Computed work function, mean nearest-neighbour distance and surface energy of selected films with (100) faces

For 10 films with (100) faces, the work function, mean nearest-neighbour distance and surface energy were calculated with r2SCAN, using VASP, and are summarised in the table.

```
crystal        crystal structure    film  work function (eV)  mean nearest-neighbour distance (Å)  surface energy (J/m²)
TiW(100)                    Cmmm   7.9 Å               3.761                                 2.64                    2.8
TaAs(100)                 I4_1md   6.9 Å               4.868                                 2.56                    2.3
OsS2(100)                   Pnnm  18.0 Å               4.938                                 2.28                    2.2
NiRuSiGe(100)               P2_1  13.9 Å               4.278                                 2.36                    2.1
Ti2VMoN2(100)               Imm2   6.0 Å               3.593                                 1.97                    2.0
TiSi(100)                   Cmmm   9.0 Å               3.877                                 2.63                    1.7
Al2Cu(100)                I4/mcm  12.0 Å               4.487                                 2.49                    1.5
YC2(100)                  I4/mmm   9.1 Å               3.057                                 1.68                    1.4
Al2Ni(100)                  C2/m  19.3 Å               4.490                                 2.48                    1.1
SrPd2Ge2(100)             I4/mmm   4.4 Å               3.660                                 2.58                    1.0
```

The mean nearest-neighbour distance is largest for TiW(100), with 2.64 Å, and smallest for YC2(100), with 1.68 Å. For the crystals listed, the mean nearest-neighbour distance shows no clear dependence on the surface energy.